### Calculated change in volume per atom and distance to the site's neighbours for hafnium-doped crystals that contain tellurium

The table lists change in volume per atom and distance to the site's neighbours for 6 hafnium-doped crystals that contain tellurium. All values were calculated at the PBEsol level with the unnamed plane-wave code.

```json
[
  {"crystal": "ZnTe", "crystal structure": "wurtzite", "defect": "Hf-doped, cell of 36 atoms", "change in volume (%)": 2.11, "mean distance to neighbours (Å)": 2.765},
  {"crystal": "SbAs3Te3Se3", "crystal structure": "P1", "defect": "Hf-doped, cell of 30 atoms", "change in volume (%)": 0.77, "mean distance to neighbours (Å)": 2.783},
  {"crystal": "SrZrTeO6", "crystal structure": "P312", "defect": "Hf-doped, cell of 54 atoms", "change in volume (%)": -0.10, "mean distance to neighbours (Å)": 2.086},
  {"crystal": "ZrTe", "crystal structure": "WC type", "defect": "Hf-doped, cell of 36 atoms", "change in volume (%)": -0.17, "mean distance to neighbours (Å)": 2.882},
  {"crystal": "Zr5Te4", "crystal structure": "I4/m", "defect": "Hf-doped, cell of 27 atoms", "change in volume (%)": -0.29, "mean distance to neighbours (Å)": 2.962},
  {"crystal": "Bi2Sb4Te7Se2", "crystal structure": "P1", "defect": "Hf-doped, cell of 30 atoms", "change in volume (%)": -0.67, "mean distance to neighbours (Å)": 2.833}
]
```

Crystals with a larger distance to the site's neighbours mostly have a smaller change in volume per atom. Compare Hf-doped ZnTe (distance to the site's neighbours 2.765 Å, change in volume per atom 2.11 %) with Hf-doped SrZrTeO6 (distance to the site's neighbours 2.086 Å, change in volume per atom -0.10 %). Here the crystal with the larger distance to the site's neighbours has the larger change in volume per atom. Of all entries, Hf-doped Zr5Te4 has the largest distance to the site's neighbours, 2.962 Å. Hf-doped SrZrTeO6 has the smallest one, 2.086 Å. Hf-doped ZnTe and Hf-doped SbAs3Te3Se3 have nearly the same distance to the site's neighbours, 2.765 Å and 2.783 Å. Their change in volume per atom differs clearly: 2.11 % against 0.77 %.